Calculations with LDA, performed in SIESTA 5.4.2, yield the ionisation energy, band gap and electron affinity of the 20 films with (11-20) faces that contain arsenic listed below. Structural relaxation preceded the calculations and was carried out with PBE.

```
crystal,crystal structure,film,ionisation energy (eV),band gap (eV),electron affinity (eV)
Al5As2P3(11-20),R3m,5.9 Å,5.50,0.3,5.203
Ga2AsP(11-20),R3m,4.0 Å,5.49,1.8,3.724
AlGa2In2As5(11-20),R3m,4.2 Å,5.46,1.6,3.807
Ga5SbAs2P2(11-20),R3m,4.1 Å,5.42,1.6,3.860
In4AsP2N(11-20),R3m,4.1 Å,5.41,1.6,3.837
In3As2P(11-20),P3m1,4.3 Å,5.38,1.7,3.732
AlIn2AsP2(11-20),P3m1,8.3 Å,5.36,1.3,4.019
In5AsP4(11-20),R3m,8.5 Å,5.29,1.1,4.172
InAs(11-20),wurtzite,8.7 Å,5.27,1.0,4.272
AlGa2As3(11-20),P3m1,8.1 Å,5.21,1.1,4.106
Ga5As4P(11-20),R3m,8.1 Å,5.19,1.1,4.092
Al3SbAs2(11-20),P3m1,8.3 Å,5.16,0.9,4.229
GaInAs2(11-20),R3m,8.4 Å,5.12,0.9,4.202
GaIn2As3(11-20),P3m1,8.5 Å,5.11,0.9,4.242
GaInBAs3(11-20),P3m1,5.9 Å,4.95,0.2,4.794
Ga2InSbAs2(11-20),P3m1,8.6 Å,4.92,0.8,4.102
Al3GaSb3As(11-20),R3m,10.8 Å,4.91,0.6,4.325
GaIn2Sb2As(11-20),P3m1,6.7 Å,4.86,0.4,4.502
GaInSbAs(11-20),R3m,8.8 Å,4.84,0.7,4.121
Li2Zn2AsP(11-20),R3m,8.3 Å,4.25,1.2,3.053
```

A larger band gap goes, as a rule, with a smaller electron affinity. The tendency does not hold for InAs(11-20) and GaInSbAs(11-20). With a band gap of 1.0 eV, InAs(11-20) exceeds GaInSbAs(11-20) (0.7 eV), but the electron affinity of InAs(11-20), 4.272 eV, is larger than that of GaInSbAs(11-20), 4.121 eV. Another case of this kind concerns AlGa2In2As5(11-20) and Li2Zn2AsP(11-20). Although the band gap of AlGa2In2As5(11-20) (1.6 eV) is larger than that of Li2Zn2AsP(11-20) (1.2 eV), the electron affinity of AlGa2In2As5(11-20), 3.807 eV, is larger than the 3.053 eV found for Li2Zn2AsP(11-20). Of all crystals listed, Al5As2P3(11-20) has the largest electron affinity (5.203 eV) and Li2Zn2AsP(11-20) the smallest (3.053 eV).